## Crystals of three elements: shear modulus, Poisson's ratio, longitudinal speed of sound and minimum direct gap

Below are PBE results for 10 crystals of three elements. The calculations were run in VASP 6.6.1 and give the shear modulus, Poisson's ratio, longitudinal speed of sound and minimum direct gap of each crystal.

```
crystal	shear modulus (GPa)	Poisson's ratio	longitudinal speed of sound (km/s)	minimum direct gap (eV)
Al4As3P (Cm)	41.58	0.255	6.2	1.8
BaSr3F8 (Pm-3m)	29.28	0.297	4.8	6.7
Cd2HgS3 (Imm2)	16.78	0.356	3.7	0.5
Ba2TiO4 (I4/mmm)	54.72	0.271	5.5	2.0
InAlN2 (P-4m2)	78.63	0.283	7.0	1.0
GeSnS2 (Cm)	21.58	0.245	3.7	0.3
TiNiSi (half-Heusler)	92.41	0.253	7.4	1.3
MgZnO2 (P-4m2)	43.89	0.340	6.6	1.9
SiCO4 (F-43m)	70.03	0.326	11.3	5.8
Cd2Sn3O8 (C2/m)	34.96	0.347	4.9	1.1
```

Of all crystals listed, TiNiSi has the highest shear modulus (92.41 GPa). Cd2HgS3 has the lowest shear modulus (16.78 GPa). Crystals with a higher longitudinal speed of sound tend to have a higher shear modulus. The trend is not strict. Compare Al4As3P with Ba2TiO4. The longitudinal speed of sound is 6.2 km/s for Al4As3P and 5.5 km/s for Ba2TiO4. The shear modulus, however, is 41.58 GPa for Al4As3P and 54.72 GPa for Ba2TiO4, so that of Al4As3P is lower.